## Computed maximum atomic spin moment and band gap on the k-point mesh of crystals of space group P-1 that contain fluorine

For 12 crystals of space group P-1 that contain fluorine, the maximum atomic spin moment and band gap on the k-point mesh given here were computed at the r2SCAN level using VASP 6.6.1. All calculations start from structures relaxed with PBE+U. Gaps under 0.1 eV are given as zero. The mean atomic mass column follows from the formula of each crystal and is included for reference.

| crystal | mean atomic mass (u) | max. spin moment of an atom (μB) | gap on the k-point mesh (eV) |
|---|---|---|---|
| Cs3MnF6 | 56.8 | 3.8 | 1.0 |
| Rb2Cd3NiF10 | 47.3 | 1.8 | 1.9 |
| CsRb2MnF6 | 47.3 | 3.8 | 1.0 |
| KHf2MnF11 | 44.0 | 4.7 | 4.6 |
| Ba2CrCo2F12 | 39.6 | 3.0 | 0.0 |
| Ba2VNi2F12 | 39.5 | 1.8 | 0.7 |
| Zr2CoAgF11 | 37.2 | 2.8 | 1.9 |
| Sr2CrCuF10 | 34.3 | 2.5 | 0.0 |
| Sr2Mn2Ni5F18 | 34.1 | 4.6 | 2.3 |
| Sr2Mn7F18 | 33.4 | 4.6 | 3.1 |
| ZnFeF5 | 30.9 | 4.3 | 2.3 |
| KMnCuF6 | 30.2 | 3.7 | 1.0 |

For the 6 entries that contain manganese, the maximum atomic spin moment averages 4.2 μB. The corresponding mean for the other entries is 2.7 μB. The maximum atomic spin moments and band gaps on the k-point mesh broadly follow each other: where the maximum atomic spin moment is larger, the band gap on the k-point mesh is mostly larger too. One departure concerns Ba2CrCo2F12 and Rb2Cd3NiF10. The maximum atomic spin moment is 3.0 μB for Ba2CrCo2F12 and 1.8 μB for Rb2Cd3NiF10, while the band gap on the k-point mesh is 0.0 eV and 1.9 eV respectively, so the band gap on the k-point mesh of Ba2CrCo2F12 is smaller despite the larger maximum atomic spin moment. Another exception concerns Cs3MnF6 and Zr2CoAgF11. Although the maximum atomic spin moment of Cs3MnF6 (3.8 μB) is larger than that of Zr2CoAgF11 (2.8 μB), the band gap on the k-point mesh of Cs3MnF6 (1.0 eV) is smaller than that of Zr2CoAgF11 (1.9 eV).